The table lists linear thermal expansion coefficient at 300 K, Poisson's ratio and lattice thermal conductivity at 300 K for 19 crystals that contain indium, calculated with PBEsol in VASP 6.6.1. The atomic mass column needs no calculation. Each value derives from the formula.

| crystal | structure | linear thermal expansion at 300 K (×10⁻⁶/K) | Poisson's ratio | lattice thermal conductivity at 300 K (W/(m K)) | mean atomic mass (u) |
|---|---|---|---|---|---|
| InAgO2 | R-3m | 6.91 | 0.3834 | 18.95 | 64 |
| InP | P4_2/mnm | 3.86 | 0.3447 | 22.35 | 73 |
| In4BiP3 | P-43m | 4.95 | 0.3029 | 7.74 | 95 |
| GaInN2 | R3m | 4.45 | 0.3019 | 71.12 | 53 |
| In2BP3 | I-4m2 | 5.16 | 0.2976 | 11.58 | 56 |
| In2AsP | I-42d | 4.29 | 0.2929 | 33.78 | 84 |
| In3AsP2 | I-4m2 | 4.74 | 0.2917 | 32.12 | 80 |
| Al2InN3 | P3m1 | 3.45 | 0.2886 | 79.48 | 35 |
| AlIn2As3 | I-4m2 | 4.77 | 0.2880 | 14.63 | 80 |
| InAlSb2 | R3m | 4.96 | 0.2820 | 13.33 | 96 |
| Al3InSb4 | P-43m | 4.27 | 0.2796 | 16.63 | 85 |
| GaIn2P3 | I-4m2 | 4.73 | 0.2791 | 37.06 | 65 |
| ScGaIn2N4 | R-3m | 11.63 | 0.2716 | 3.36 | 50 |
| Ga2InSb3 | Imm2 | 6.16 | 0.2689 | 13.06 | 103 |
| Ga3InSb4 | P-43m | 6.50 | 0.2684 | 14.42 | 101 |
| Ga3InP4 | P-4m2 | 5.00 | 0.2569 | 43.28 | 56 |
| Ga3InP4 | P-43m | 5.04 | 0.2568 | 55.52 | 56 |
| RbInTe2 | I4/mcm | 27.52 | 0.2515 | 1.06 | 114 |
| Sc2InN3 | P-3m1 | 8.79 | 0.2444 | 11.97 | 41 |

As a rule, where the lattice thermal conductivity at 300 K is higher, the linear thermal expansion coefficient at 300 K is smaller. Not every pair follows the rule. The lattice thermal conductivity at 300 K of InAgO2 is higher than that of In4BiP3, 18.95 W/(m K) against 7.74 W/(m K), yet its linear thermal expansion coefficient at 300 K, 6.91 ×10⁻⁶/K, is larger than that of In4BiP3, 4.95 ×10⁻⁶/K. Of all entries, Al2InN3 shows the smallest linear thermal expansion coefficient at 300 K, 3.45 ×10⁻⁶/K, and RbInTe2 the largest linear thermal expansion coefficient at 300 K, 27.52 ×10⁻⁶/K.